### Summary of mean nearest-neighbour distance, work function, surface energy and density of states near the Fermi level for films that contain ruthenium

Calculated values of mean nearest-neighbour distance, work function, surface energy and density of states near the Fermi level are given below for 6 films that contain ruthenium. All calculations used PBEsol and were run in Quantum ESPRESSO.

| crystal | crystal structure | film | mean nearest-neighbour distance (Å) | work function (eV) | surface energy (J/m²) | DOS within 0.2 eV of the Fermi level (states/eV per atom) |
|---|---|---|---|---|---|---|
| Fe2RuPb(110) | Heusler | 8.7 Å | 2.51 | 4.383 | 0.885 | 1.1 |
| RuO2(110) | I4_1/amd | 4.0 Å | 1.89 | 4.619 | 1.786 | 1.3 |
| CoRuSiGe(100) | P2_1 | 9.3 Å | 2.36 | 4.542 | 1.851 | 0.6 |
| TaNb2Ru9(0001) | P-3m1 | 20.0 Å | 2.67 | 4.793 | 2.588 | 1.1 |
| PtRu(11-20) | WC type | 5.5 Å | 2.56 | 5.013 | 2.793 | 1.7 |
| NiPtRu2(010) | Cm | 8.0 Å | 2.51 | 4.810 | 2.917 | 1.5 |

Of the crystals listed, NiPtRu2(010) has the highest surface energy (2.917 J/m²) and Fe2RuPb(110) the lowest (0.885 J/m²). There is a general tendency for the work function to be larger where the surface energy is higher. Compare CoRuSiGe(100) with RuO2(110): surface energy 1.851 J/m² against 1.786 J/m², work function 4.542 eV against 4.619 eV. Here the higher surface energy comes with a smaller work function, contrary to the tendency.